Calculated minimum direct gaps for crystals that contain gallium

Take 7 crystals that contain gallium. Their minimum direct gaps were worked out with PBEsol+D3 in SIESTA, and that is what the table shows. The geometries used here come from an earlier relaxation with PBEsol. The mean atomic mass is just the formula worked out, not something the calculations produce.

| crystal | minimum direct gap (eV) | mean atomic mass (u) |
|---|---|---|
| GaAlSb2 (P-4m2) | 0.63 | 85.06 |
| GaInN2 (P3m1) | 0.32 | 53.14 |
| GaAlAs2 (P-4m2) | 1.15 | 61.64 |
| GaAlP2 (P-4m2) | 1.56 | 39.66 |
| GaInO3 (R3c) | 1.71 | 46.51 |
| Al2GaIn2N5 (R3m) | 0.82 | 42.34 |
| GaAlN2 (P-4m2) | 2.91 | 31.18 |

GaAlN2 comes out with the largest minimum direct gap in the table, 2.91 eV, while GaInN2 has the smallest, 0.32 eV. On the whole, the larger the minimum direct gap, the lower the mean atomic mass, as a rule rather than without fail. The tendency does not hold for every pair. GaAlSb2 has the larger minimum direct gap (0.63 eV against 0.32 eV for GaInN2), yet its mean atomic mass of 85.06 u is higher than that of GaInN2, at 53.14 u. The series GaAlN2 2.91 eV, GaAlP2 1.56 eV, GaAlAs2 1.15 eV, GaAlSb2 0.63 eV swaps a single element for the next one down its group, and the minimum direct gap goes down each time.